### Volume per atom and formation energy of crystals of three elements

Calculations with PBEsol in VASP 6.6.1 give the volume per atom and formation energy of the 15 crystals of three elements listed here. Unlike the other columns, the mean atomic mass is not calculated but taken from the formula of each crystal.

```
crystal                    volume per atom (Å³)  mean atomic mass (u)  formation energy (eV/atom)
SrSbP (P4/nmm)                            28.09                 80.12                     −0.6893
Cd3PbSe4 (Pm-3m)                          23.83                107.54                     −0.4505
LaAuGe (P6_3mc)                           22.93                136.17                     −0.9070
In2Cu3Ag3 (Pmm2)                          16.54                 92.99                      0.1662
Mo2As3P (Cm)                              15.97                 74.61                     −0.3854
SrSiN2 (Cmce)                             13.61                 35.93                     −1.3315
ScBiO3 (cubic perovskite)                 13.07                 60.39                     −2.1396
Co3Ir4Ru (P2)                             12.70                130.84                      0.0572
TaAgO3 (R3c)                              11.96                 67.36                     −2.0486
Zr2HfN3 (C2/c)                            11.65                 67.16                     −1.9784
Ta3WO8 (C2/m)                             11.52                 71.22                     −2.4892
AlFeCo2 (P4/mmm)                          11.11                 50.17                     −0.3187
NbCuO3 (R3c)                              10.94                 40.89                     −1.9890
LiSrH3 (cubic perovskite)                 10.58                 19.52                     −0.5703
Nb7MoN8 (Pmmm)                            10.42                 53.65                     −1.0913
```

As a rule, the crystals with the larger volume per atom are also those whose mean atomic mass is higher. SrSiN2 and Ta3WO8 go against this tendency. The volume per atom of SrSiN2 is larger (13.61 Å³ against 11.52 Å³), while its mean atomic mass is lower: 35.93 u against 71.22 u.

The same holds for SrSbP and Co3Ir4Ru: although SrSbP has a larger volume per atom, 28.09 Å³ compared with 12.70 Å³, its mean atomic mass (80.12 u) is lower than that of Co3Ir4Ru (130.84 u). Among these crystals, the volume per atom is largest for SrSbP and smallest for Nb7MoN8, at 28.09 Å³ and 10.42 Å³ respectively.